Point defects in crystals that contain silicon and their calculated distance to the site's neighbours, change in volume per atom and maximum gap near the Fermi level

The table lists the distance to the site's neighbours, change in volume per atom and maximum gap near the Fermi level of 14 point defects in crystals that contain silicon. All values were calculated with PBEsol in GPAW.

\begin{tabular}{lrrrrr}
\hline
crystal & crystal structure & defect & mean distance to neighbours (Å) & change in volume (\%) & max. gap near the Fermi level (eV) \\
\hline
Si11Ge5 & Pm & Sb-doped, cell of 32 atoms & 2.584 & 1.1 & 0.35 \\
Si2Ge5 & C2/m & 10\% Sb & 2.634 & 4.2 & 0.26 \\
SiC & P6\_3mc & 4.17\% N & 1.918 & -0.5 & 1.24 \\
SiGe & C2/m & 8.33\% Sb & 2.594 & 1.7 & 0.40 \\
SiSn & zinc blende & B-doped, cell of 32 atoms & 2.084 & -4.8 & 0.31 \\
Si5Ge & Cm & 16.7\% Sb & 2.577 & 1.0 & 0.27 \\
TiSiC2 & P3m1 & P-doped, cell of 36 atoms & 2.272 & 3.3 & 0.61 \\
Si2GeN4 & P2\_1/m & V-doped, cell of 28 atoms & 1.845 & 1.9 & 1.56 \\
SiGe2 & Imm2 & P-doped, cell of 30 atoms & 2.413 & -0.2 & 0.37 \\
Si2GeSnO8 & Immm & Ta-doped, cell of 48 atoms & 1.988 & 0.3 & 2.33 \\
Si2Ge3 & R3m & Sb-doped, cell of 30 atoms & 2.588 & 1.9 & 0.23 \\
Si9Ge & I-4 & Bi-doped, cell of 40 atoms & 2.652 & 1.3 & 0.35 \\
Si & diamond & Ge-doped, cell of 32 atoms & 2.397 & 0.4 & 0.46 \\
SiPbS3 & R3c & 12.5\% Bi & 2.571 & 0.5 & 1.40 \\
\hline
\end{tabular}

As a rule, a larger distance to the site's neighbours goes with a smaller maximum gap near the Fermi level in this table. SiGe with 8.33% Sb and B-doped SiSn form an exception. SiGe with 8.33% Sb has the larger distance to the site's neighbours of the two, with 2.594 Å against 2.084 Å. Its maximum gap near the Fermi level, however, is larger, with 0.40 eV against 0.31 eV. In distance to the site's neighbours, Sb-doped Si11Ge5 and SiPbS3 with 12.5% Bi hardly differ (2.584 Å and 2.571 Å). In maximum gap near the Fermi level they differ clearly (0.35 eV and 1.40 eV).